The table holds the ionisation energy and electron affinity of 8 films with (110) faces. All values are my own calculations with HSE06, run in VASP 6.6.1. The geometries come from an earlier relaxation with PBE.

\begin{tabular}{lrrrr}
\hline
crystal & crystal structure & film & ionisation energy (eV) & electron affinity (eV) \\
\hline
GeSe2(110) & I-42d & 12.8 Å & 6.81 & 4.4 \\
PbS(110) & rock salt & 10.6 Å & 4.63 & 4.1 \\
AlAs(110) & zinc blende & 8.1 Å & 5.85 & 4.0 \\
LiBiI4(110) & Imma & 6.3 Å & 6.93 & 3.9 \\
ZnTe(110) & zinc blende & 8.7 Å & 5.76 & 3.1 \\
SiC(110) & zinc blende & 12.4 Å, H-capped & 5.70 & 2.9 \\
CaSe(110) & rock salt & 6.3 Å & 4.52 & 2.5 \\
CsH(110) & CsCl type & 21.8 Å & 3.48 & 0.8 \\
\hline
\end{tabular}

GeSe2(110) has the largest electron affinity in the table, 4.4 eV, and CsH(110) the smallest, 0.8 eV. On the whole, the electron affinity is larger where the ionisation energy is higher. An exception I find is LiBiI4(110), whose ionisation energy (6.93 eV) is higher than that of PbS(110) (4.63 eV) while its electron affinity (3.9 eV) is smaller than that of PbS(110) (4.1 eV).